## The ionisation energy and band gap of films that contain arsenic

The ionisation energy and band gap of 7 films that contain arsenic were computed with r2SCAN+D3(BJ). GPAW was used for all runs, and the table shows the results. All structures come from an earlier relaxation with PBEsol.

```
crystal              crystal structure                   film  ionisation energy (eV)  band gap (eV)
Ga3As2P(11-20)                    P3m1                  5.9 Å                    5.38           0.50
Al2GaAs2P(11-20)                  P3m1                  5.9 Å                    5.60           0.58
BaZn2As2(101)                   I4/mmm                  3.9 Å                    4.09           0.83
LiAsSe2(010)                        Cc                  5.4 Å                    5.49           1.16
Al2Ga2In2As3P3(100)                  –  8 Å, P at the surface                    5.46           1.36
AlGa2As3(11-20)                   P3m1                  4.0 Å                    5.62           1.98
Al2GaAs3(100)                    I-4m2                  4.0 Å                    5.77           2.09
```

As a tendency, the ionisation energy is higher in crystals whose band gap is larger. Compare Al2Ga2In2As3P3(100) with Al2GaAs2P(11-20). The band gap is 1.36 eV for Al2Ga2In2As3P3(100) and 0.58 eV for Al2GaAs2P(11-20). The ionisation energy is 5.46 eV for Al2Ga2In2As3P3(100) and 5.60 eV for Al2GaAs2P(11-20), so it is lower for the crystal with the larger band gap. The 4 crystals that contain aluminium have a mean ionisation energy of 5.61 eV. The others have a mean of 4.99 eV.